**Elastic constant C13, mean nearest-neighbour distance and elastic constant C12 of crystals with the hcp structure**

The elastic constant C13, mean nearest-neighbour distance and elastic constant C12 of 8 crystals with the hcp structure were calculated with LAMMPS at the EAM level and are collected in the table.

| crystal | C13 (GPa) | mean nearest-neighbour distance (Å) | C12 (GPa) |
|---|---|---|---|
| Ru | 335.08 | 2.65 | 325 |
| Re | 233.99 | 2.74 | 300 |
| Pt | 200.56 | 2.77 | 248 |
| Au | 132.62 | 2.88 | 156 |
| Ni | 77.01 | 2.47 | 137 |
| Cu | 80.80 | 2.55 | 128 |
| Ag | 68.86 | 2.88 | 93 |
| Zr | 67.00 | 3.19 | 83 |

In most cases a crystal with a higher elastic constant C13 also has a higher elastic constant C12. Compare Cu and Ni: 80.80 GPa against 77.01 GPa for the elastic constant C13, but 128 GPa against 137 GPa for the elastic constant C12, so the elastic constant C12 of Cu is lower despite its higher elastic constant C13. The elastic constant C13 ranges from 67.00 GPa for Zr to 335.08 GPa for Ru.